## Computed change in volume per atom and density of states near the Fermi level for a set of point defects in crystals that contain germanium

The following values of change in volume per atom and density of states near the Fermi level for 17 point defects in crystals that contain germanium are calculated, not measured. The calculations used r2SCAN as implemented in the unnamed code.

```
crystal     crystal structure                      defect  change in volume (%)  DOS within 0.4 eV of the Fermi level (states/eV per atom)
Ti2Si3Ge                 C222  Ga-doped, cell of 24 atoms                 1.048                                                      0.372
Hf4Co7Ge6               Im-3m  Ir-doped, cell of 34 atoms                 0.942                                                      0.465
Si2GeSn                 P-6m2  Bi-doped, cell of 32 atoms                 0.791                                                      0.147
GeSn3C2                  P3m1                     12.5% N                 0.407                                                      0.193
Si7Ge4C                    Cm                      25% Ga                −0.372                                                      0.133
SnGeSiC                    Pm                     8.33% B                 0.507                                                      0.059
ThGeSe                 I4/mmm                      25% Cl                −0.480                                                      0.255
GePb3C2                  P3m1                     12.5% B                −0.202                                                      0.171
Cu2GeSe3                 Imm2  As-doped, cell of 30 atoms                −0.235                                                      0.228
CuPdSi2Ge2                R3m  In-doped, cell of 24 atoms                 2.150                                                      0.305
ScAgGe                  P-62m  Al-doped, cell of 54 atoms                 0.056                                                      0.229
Si3Ge5Pb2               I-4m2                        4% P                −0.086                                                      0.112
SiGe5Sn2                  R3m                    12.5% Bi                 1.418                                                      0.114
GeSn                     P3m1  Ti-doped, cell of 24 atoms                −1.902                                                      0.166
Ti4Co7Ge6               Im-3m                    16.7% Sb                 3.394                                                      0.862
Ti5Ge3O              P6_3/mcm  Mn-doped, cell of 36 atoms                −1.329                                                      0.565
GeSn2C                  P-4m2   P-doped, cell of 32 atoms                −0.386                                                      0.135
```

The change in volume per atom is largest for Ti4Co7Ge6 with 16.7% Sb, at 3.394 %, and smallest for Ti-doped GeSn, at −1.902 %. In this table there is no clear relation between the change in volume per atom and the density of states near the Fermi level.